## Crystals that contain cobalt: density of states near the Fermi level, volume per atom, density and formation energy

For 14 crystals that contain cobalt, the table gives the density of states near the Fermi level, volume per atom, density and formation energy as calculated with r2SCAN in VASP 6.6.1.

```
crystal,structure,DOS within 0.2 eV of the Fermi level (states/eV per atom),volume per atom (Å³),density (g/cm³),formation energy (eV/atom)
CoNiSi4,R-3m,0.17,12.6,5.038,-0.43
Al3Co,P6_3/mmc,0.17,13.7,4.235,-0.39
TiTaAl3Co,Amm2,0.40,14.7,6.939,-0.35
Co3PdSi3Ge,R3,0.42,11.8,7.769,-0.29
Al6CoAg,P-6m2,0.46,15.6,4.381,-0.01
FeCo2Si6,P-3m1,0.48,12.6,5.021,-0.31
CrAl2FeCo4,R-3m,0.49,11.3,7.287,-0.31
Nb2CoNi2Si4,P3m1,0.55,14.5,6.050,-0.20
AlCo2,P-3m1,0.55,11.4,7.020,-0.36
In4CoPd,P4/mmm,0.58,20.6,8.385,-0.18
CoRe2B2,P4/mbm,0.60,9.9,15.208,-0.22
Ti3Co3Si2Pb,P-62m,0.72,14.3,7.513,-0.42
Co2Ni,Cm,0.82,10.6,9.219,-0.02
Co3IrMo4,Pmm2,0.90,13.3,11.757,0.06
```

Where the density is higher, the density of states near the Fermi level tends to be higher too. Compare Co3PdSi3Ge and Nb2CoNi2Si4. The density of Co3PdSi3Ge is higher, 7.769 g/cm³ against 6.050 g/cm³, but its density of states near the Fermi level is lower: 0.42 states/eV per atom against 0.55 states/eV per atom. For CoNiSi4 and FeCo2Si6, the density is almost equal at 5.038 g/cm³ and 5.021 g/cm³, whereas the density of states near the Fermi level comes to 0.17 states/eV per atom and 0.48 states/eV per atom.